Product of resistivity and mean free path and volume per atom for a set of crystals that contain carbon

The 6 crystals that contain carbon in the table are listed with their product of resistivity and mean free path and volume per atom. These were obtained from calculations with r2SCAN in VASP 6.6.1.

| crystal | structure | resistivity × mean free path (×10⁻¹⁶ Ω m²) | volume per atom (Å³) |
|---|---|---|---|
| Ti3AlC | Pm-3m | 16.35 | 14.5 |
| HfC | rock salt | 28.18 | 12.4 |
| ZrHf2CN2 | P3m1 | 10.15 | 12.0 |
| WSiC2 | P3m1 | 17.40 | 11.7 |
| Ti2MoCN2 | I4mm | 7.93 | 9.9 |
| Ti2VCN2 | P3m1 | 9.40 | 9.4 |

A larger product of resistivity and mean free path generally goes with a larger volume per atom. An exception: HfC, with a larger product of resistivity and mean free path than Ti3AlC (28.18 ×10⁻¹⁶ Ω m² against 16.35 ×10⁻¹⁶ Ω m²), has a volume per atom of 12.4 Å³, which is smaller than the 14.5 Å³ of Ti3AlC.